## Calculated effective hole mass, volume per atom, band gap and density for crystals that contain titanium

This entry gives effective hole mass, volume per atom, band gap and density for 15 crystals that contain titanium. The values come from LDA+U calculations in SIESTA.

| crystal | structure | hole mass (mₑ) | volume per atom (Å³) | band gap (eV) | density (g/cm³) |
|---|---|---|---|---|---|
| MgTiO3 | R3c | 1.69 | 10.05 | 3.53 | 3.971 |
| BaTiPbO4 | I4mm | 0.70 | 14.21 | 1.86 | 7.617 |
| SrTiSnPbO6 | Pmmm | 0.59 | 12.59 | 2.59 | 7.351 |
| Ca3Ti2SnO9 | Cmmm | 1.17 | 11.82 | 2.86 | 4.482 |
| HfTi2Pb3O9 | P4mm | 0.48 | 12.61 | 1.93 | 9.130 |
| TiSiO4 | Cmmm | 1.59 | 9.02 | 1.28 | 4.292 |
| Sr3Ti2SnO9 | Cmmm | 1.14 | 12.23 | 2.80 | 5.624 |
| TiSi2SnO8 | Pmmm | 1.66 | 9.58 | 1.49 | 5.064 |
| ZrTiSnPbO6 | R3m | 0.63 | 13.09 | 2.23 | 7.117 |
| Li2TiPbO4 | I-4m2 | 0.67 | 12.24 | 0.61 | 5.646 |
| Zr2TiPb3O9 | Pm | 0.52 | 13.48 | 2.37 | 8.176 |
| ZrHfTi6O16 | Pmmm | 1.94 | 10.81 | 2.24 | 5.202 |
| TiSnPb2O6 | Amm2 | 0.55 | 12.90 | 2.06 | 8.717 |
| Ba3Ti2SnO9 | Cmmm | 1.11 | 12.95 | 2.65 | 6.585 |
| Mg2TiSnO6 | R3 | 1.77 | 10.70 | 3.21 | 4.831 |

There is a tendency here. Crystals with a higher density usually have a smaller effective hole mass. Compare ZrHfTi6O16 with TiSiO4. ZrHfTi6O16 has the higher density (5.202 g/cm³ against 4.292 g/cm³), but its effective hole mass is larger (1.94 mₑ against 1.59 mₑ).

The series Ca3Ti2SnO9 1.17 mₑ, Sr3Ti2SnO9 1.14 mₑ, Ba3Ti2SnO9 1.11 mₑ replaces one element by the next one down its group. The effective hole mass decreases every time. Mean effective hole mass: 0.59 mₑ for the 7 crystals that contain lead, 1.51 mₑ for the rest.